**Table of density and volume per atom for crystals that contain hafnium**

Here are 10 crystals that contain hafnium with their density and volume per atom, calculated with PBE using VASP 6.6.1. Keep in mind that the mean atomic mass comes from the formula, not from the calculations.

```
crystal,structure,density (g/cm³),volume per atom (Å³),mean atomic mass (u)
HfI,WC type,10.43,24.32,153
Hf3B,Cu3Au type,12.96,17.50,137
Hf4O3,I4/mmm,13.64,13.25,109
HfH,rock salt,12.78,11.66,90
Hf2TiB2,P6/mmm,8.71,16.27,85
ZrHf2C3,P-6m2,8.61,15.57,81
HfN2,fluorite,9.88,11.57,69
CeHf3O8,Pm-3m,9.66,11.51,67
HfTiS3,cubic perovskite,5.49,19.51,65
RbHfC4,F-43m,6.93,12.45,52
```

The highest density belongs to Hf4O3 (13.64 g/cm³), while HfTiS3 has the lowest (5.49 g/cm³). Broadly speaking, a crystal with a higher density also has a higher mean atomic mass, but the pattern is not strict. Hf4O3 doesn't follow this. Its density is higher than that of HfI (13.64 g/cm³ against 10.43 g/cm³), yet its mean atomic mass, 109 u, is lower than the 153 u of HfI. The lower density of HfI comes entirely from the space its atoms occupy. Each takes 24.32 Å³ on average, while those of Hf4O3 take 13.25 Å³, and this difference outweighs the heavier atoms of HfI. The same goes for HfN2 compared with Hf2TiB2. Its density is higher, 9.88 g/cm³ versus 8.71 g/cm³, but its mean atomic mass, at 69 u, is lower than the 85 u of Hf2TiB2. Because density is mean atomic mass over volume per atom, the larger volume per atom of Hf2TiB2 (16.27 Å³, against 11.57 Å³ for HfN2) outweighs its heavier atoms. That is why Hf2TiB2 is the less dense one.